### Notes on point defects in crystals that contain phosphorus: outward shift of the neighbours, defect formation energy and maximum shift of a host atom

The table lists 7 point defects in crystals that contain phosphorus with their outward shift of the neighbours, defect formation energy and maximum shift of a host atom. All values were calculated with r2SCAN in the unnamed code.

\begin{tabular}{lrrrrr}
\hline
crystal & crystal structure & defect & mean outward shift of neighbours (Å) & defect formation energy (eV) & max. shift of a host atom (Å) \\
\hline
In6As5P & Cm & P-on-As antisite (site 4 of 5), cell of 36 atoms & -0.06 & 0.06 & 0.066 \\
Ga3In4AsP6 & Cm & In vacancy (site 2 of 4), cell of 27 atoms & -0.15 & 4.63 & 0.194 \\
AlGaSbP & Cm & Sb vacancy, −1.5\% biaxial strain in the (10-10) plane, cell of 35 atoms & -0.34 & 2.36 & 0.661 \\
BaSnP2O8 & C2/m & O vacancy (site 2 of 3), cell of 35 atoms & -0.26 & 4.23 & 0.311 \\
Sr2Au2AsP & P-6m2 & P-on-As antisite, cell of 24 atoms & -0.10 & -0.02 & 0.098 \\
In6SbAsP4 & C222 & In vacancy (next to 1 As, 2 P and 1 Sb), cell of 23 atoms & -0.64 & 3.10 & 2.239 \\
AlGa6P4N3 & R3m & N-on-P antisite (site 2 of 4), cell of 56 atoms & -0.27 & 0.00 & 0.358 \\
\hline
\end{tabular}

The maximum shift of a host atom spans a range from 0.066 Å for the P-on-As antisite in In6As5P to 2.239 Å for the In vacancy in In6SbAsP4. Every crystal that stands higher by outward shift of the neighbours stands lower by maximum shift of a host atom. The two orders are exact reverses.